Calculated band gap, density and mean nearest-neighbour distance of crystals that contain phosphorus

This table summarizes band gap, density and mean nearest-neighbour distance of 18 crystals that contain phosphorus, as computed at the PBEsol+D3(BJ) level with GPAW 26.7.0. The formula alone determines the mean atomic mass listed in the table.

```json
[
  {"crystal": "GaP (zinc blende)", "band gap (eV)": 1.5, "mean atomic mass (u)": 50.35, "density (g/cm³)": 4.15, "mean nearest-neighbour distance (Å)": 2.356},
  {"crystal": "Al2GaP3 (P3m1)", "band gap (eV)": 1.4, "mean atomic mass (u)": 36.10, "density (g/cm³)": 2.99, "mean nearest-neighbour distance (Å)": 2.351},
  {"crystal": "CsBa2PBr2 (P-6m2)", "band gap (eV)": 1.1, "mean atomic mass (u)": 99.73, "density (g/cm³)": 4.50, "mean nearest-neighbour distance (Å)": 3.291},
  {"crystal": "Al2GaB3P3N3 (P-62m)", "band gap (eV)": 0.0, "mean atomic mass (u)": 24.25, "density (g/cm³)": 2.94, "mean nearest-neighbour distance (Å)": 1.827},
  {"crystal": "In2AsP (P-4m2)", "band gap (eV)": 0.2, "mean atomic mass (u)": 83.88, "density (g/cm³)": 5.38, "mean nearest-neighbour distance (Å)": 2.548},
  {"crystal": "Al4SbAsP2 (Amm2)", "band gap (eV)": 0.3, "mean atomic mass (u)": 45.82, "density (g/cm³)": 3.38, "mean nearest-neighbour distance (Å)": 2.408},
  {"crystal": "AlGa5P6 (C222)", "band gap (eV)": 1.5, "mean atomic mass (u)": 46.79, "density (g/cm³)": 3.86, "mean nearest-neighbour distance (Å)": 2.352},
  {"crystal": "Al2In2SbAsP2 (Pm)", "band gap (eV)": 0.5, "mean atomic mass (u)": 67.78, "density (g/cm³)": 4.55, "mean nearest-neighbour distance (Å)": 2.455},
  {"crystal": "GaInP2 (P3m1)", "band gap (eV)": 0.7, "mean atomic mass (u)": 61.62, "density (g/cm³)": 4.59, "mean nearest-neighbour distance (Å)": 2.399},
  {"crystal": "Al2GaIn3As3P3 (Cm)", "band gap (eV)": 0.6, "mean atomic mass (u)": 65.49, "density (g/cm³)": 4.64, "mean nearest-neighbour distance (Å)": 2.448},
  {"crystal": "Ga3SbAsP (Pmm2)", "band gap (eV)": 0.3, "mean atomic mass (u)": 72.80, "density (g/cm³)": 5.21, "mean nearest-neighbour distance (Å)": 2.444},
  {"crystal": "AlGa2P3 (P3m1)", "band gap (eV)": 1.4, "mean atomic mass (u)": 43.23, "density (g/cm³)": 3.57, "mean nearest-neighbour distance (Å)": 2.352},
  {"crystal": "BP (wurtzite)", "band gap (eV)": 0.7, "mean atomic mass (u)": 20.89, "density (g/cm³)": 3.06, "mean nearest-neighbour distance (Å)": 1.940},
  {"crystal": "Ga2AsP (Pmn2_1)", "band gap (eV)": 1.2, "mean atomic mass (u)": 61.34, "density (g/cm³)": 4.80, "mean nearest-neighbour distance (Å)": 2.375},
  {"crystal": "In2CdSnP4 (I-42m)", "band gap (eV)": 0.6, "mean atomic mass (u)": 73.08, "density (g/cm³)": 4.96, "mean nearest-neighbour distance (Å)": 2.505},
  {"crystal": "Al2Ga2AsP3 (Amm2)", "band gap (eV)": 1.2, "mean atomic mass (u)": 45.16, "density (g/cm³)": 3.63, "mean nearest-neighbour distance (Å)": 2.365},
  {"crystal": "B6P (R-3m)", "band gap (eV)": 2.4, "mean atomic mass (u)": 13.69, "density (g/cm³)": 2.67, "mean nearest-neighbour distance (Å)": 1.751},
  {"crystal": "Mg2PCl (R3m)", "band gap (eV)": 0.2, "mean atomic mass (u)": 28.76, "density (g/cm³)": 2.02, "mean nearest-neighbour distance (Å)": 2.442}
]
```

In general, mean atomic mass and density rise together in this set. An exception is CsBa2PBr2, whose mean atomic mass of 99.73 u exceeds that of Ga2AsP (61.34 u), yet whose density (4.50 g/cm³) is lower than that of Ga2AsP (4.80 g/cm³). The lower density of CsBa2PBr2 compared with Ga2AsP, despite heavier atoms, follows from the room its atoms occupy: the volume per atom is 36.837 Å³ against 21.216 Å³. Density is mean atomic mass divided by volume per atom. A further exception is Mg2PCl: its mean atomic mass of 28.76 u is higher than the 20.89 u of BP, yet its density of 2.02 g/cm³ is lower than that of BP (3.06 g/cm³). Because density is mean atomic mass over volume per atom, the larger volume per atom of Mg2PCl (23.610 Å³, against 11.335 Å³ for BP) makes it less dense than BP, even though its atoms are heavier.